I ran PBEsol calculations in VASP on 10 films with (110) faces to get their work function and maximum atomic spin moment. The table gives the results.

| crystal | crystal structure | film | work function (eV) | max. spin moment of an atom (μB) |
|---|---|---|---|---|
| NiPt(110) | P4/mmm | 17.1 Å | 5.4 | 0.76 |
| AlFeCo2(110) | – | 8 Å, Fe at the surface | 5.0 | 2.78 |
| CoNiPd(110) | I4mm | 7.3 Å | 5.0 | 2.00 |
| CoNi2Cu2(110) | I4/mmm | 3.5 Å | 4.9 | 1.81 |
| CoNiCu(110) | I4mm | 7.0 Å | 4.8 | 1.83 |
| Co2NiMo2(110) | I4/mmm | 5.5 Å | 4.7 | 1.42 |
| MnGa(110) | P4/mmm | 3.8 Å | 4.5 | 3.28 |
| HfFe2W(110) | P4/mmm | 6.4 Å | 4.4 | 1.01 |
| TiFeSb(110) | half-Heusler | 4.2 Å | 4.1 | 0.85 |
| EuO(110) | rock salt | 3.5 Å | 2.3 | 6.52 |

The largest maximum atomic spin moment here belongs to EuO(110), at 6.52 μB. At the other end is NiPt(110), with 0.76 μB. Knowing the maximum atomic spin moment of a crystal in this table tells me little about its work function.